For 13 crystals of space group Imm2, the table reports the density and Poisson's ratio. All entries come from MACE-MPA-0 calculations that we run in MACE.

\begin{tabular}{lrr}
\hline
crystal & density (g/cm³) & Poisson's ratio \\
\hline
CoNiIrSi6 & 6.3 & 0.38 \\
Mg2Zn2CdO5 & 4.7 & 0.35 \\
Mg2CdSe2S & 3.6 & 0.34 \\
Ta3WN4 & 15.3 & 0.34 \\
ZrHfNbN3 & 9.6 & 0.34 \\
TaReTe2S2 & 8.2 & 0.33 \\
NbVN2 & 7.2 & 0.33 \\
AlGaIn2O6 & 4.3 & 0.32 \\
Zr2HfTiNbN5 & 8.3 & 0.32 \\
FeCoNi & 8.5 & 0.32 \\
MnCrTe2 & 6.4 & 0.30 \\
ZnSiO3 & 5.1 & 0.29 \\
SiGe2SnO8 & 5.8 & 0.26 \\
\hline
\end{tabular}

The highest density belongs to Ta3WN4 (15.3 g/cm³) and the lowest density to Mg2CdSe2S (3.6 g/cm³). In this set, the density does not follow the Poisson's ratio in any evident way. Averaged over the 4 crystals that contain nitrogen, the density is 10.1 g/cm³. The other crystals give a mean of 5.9 g/cm³.